### Values of formation energy and lattice parameter c for crystals of space group P-4 that contain iodine

The table lists 6 crystals of space group P-4 that contain iodine together with their formation energy and lattice parameter c. All values were calculated with PBE in the unnamed code.

```
crystal    formation energy (eV/atom)   c (Å)
NaI3O8                         −0.563  6.0052
NaLiI6O16                      −0.558  6.0294
LiI3O8                         −0.557  5.9462
Pd8PI                          −0.171  5.8894
Ni8PI                           0.088  5.4395
Pt8PI                           0.089  5.8723
```

Sorting the rows by lattice parameter c reveals a pattern. Crystals whose lattice parameter c is larger tend to have a formation energy that is lower, though not in every case. NaLiI6O16 and NaI3O8 go against this tendency. NaLiI6O16 has the larger lattice parameter c of the two (6.0294 Å and 6.0052 Å), but its formation energy of −0.558 eV/atom is higher than that of NaI3O8, which is −0.563 eV/atom. Of all the crystals here, NaLiI6O16 has the largest lattice parameter c, with 6.0294 Å. The smallest lattice parameter c is found for Ni8PI, with 5.4395 Å.